In the table that follows, 12 crystals that contain sulfur are listed together with their minimum direct gap and effective electron mass. These values were not measured but calculated, with PBEsol+SOC in GPAW 26.7.0. The atomic positions and cells had been relaxed with PBEsol before the present calculations were made. Unlike the other columns, the mean atomic mass was not calculated but taken from the chemical formula.

| crystal | structure | mean atomic mass (u) | minimum direct gap (eV) | electron mass (mₑ) |
|---|---|---|---|---|
| Mg2SeS | P3m1 | 40 | 2.62 | 0.223 |
| MgS2 | Pa-3 | 29 | 2.47 | 0.702 |
| Cd2SeS | P3m1 | 84 | 0.54 | 0.078 |
| GeS2 | I-42d | 46 | 2.60 | 0.774 |
| BeCd3Se2S2 | Cmm2 | 71 | 1.22 | 0.138 |
| Li3VTe3S | R3m | 61 | 1.14 | 1.646 |
| Li3NbTe3S | R3m | 66 | 1.88 | 1.373 |
| Zn2SeS | P3m1 | 60 | 1.34 | 0.137 |
| MgS | rock salt | 28 | 3.68 | 0.342 |
| MgCd3Se2S2 | Cmm2 | 73 | 1.09 | 0.124 |
| CsKMgS2 | P-4m2 | 52 | 2.25 | 0.411 |
| ZnCd3Se2S2 | Cmm2 | 78 | 0.75 | 0.087 |

The values of the minimum direct gap spanned the range between Cd2SeS, with 0.54 eV, and MgS, with 3.68 eV. As a tendency, the mean atomic mass decreased across the table as the minimum direct gap increased. This did not hold for Mg2SeS and MgS2. The minimum direct gap of Mg2SeS was larger (2.62 eV against 2.47 eV), while its mean atomic mass was higher (40 u against 29 u). The 4 crystals that contain cadmium had a mean minimum direct gap of 0.90 eV, the others one of 2.25 eV.